The table lists 8 crystals of two elements with their mean nearest-neighbour distance and density. All values were calculated with SevenNet-0 in SevenNet.

\begin{tabular}{lrr}
\hline
crystal & mean nearest-neighbour distance (Å) & density (g/cm³) \\
\hline
YP (rock salt) & 2.84 & 4.3 \\
Al2Cu (P-3m1) & 2.57 & 4.4 \\
ZnSe (P6\_3mc) & 2.48 & 5.1 \\
V3Cr (Fm-3m) & 2.56 & 6.6 \\
In3Ag (I4/mmm) & 3.25 & 7.6 \\
MnFe (P4/mmm) & 2.44 & 8.7 \\
Cu3Sn (Cu3Au type) & 2.74 & 8.9 \\
TiW (CsCl type) & 2.73 & 12.2 \\
\hline
\end{tabular}

There is no clear link between density and mean nearest-neighbour distance in this table. Of all the crystals here, In3Ag has the largest mean nearest-neighbour distance: 3.25 Å. At the other end sits MnFe, with 2.44 Å.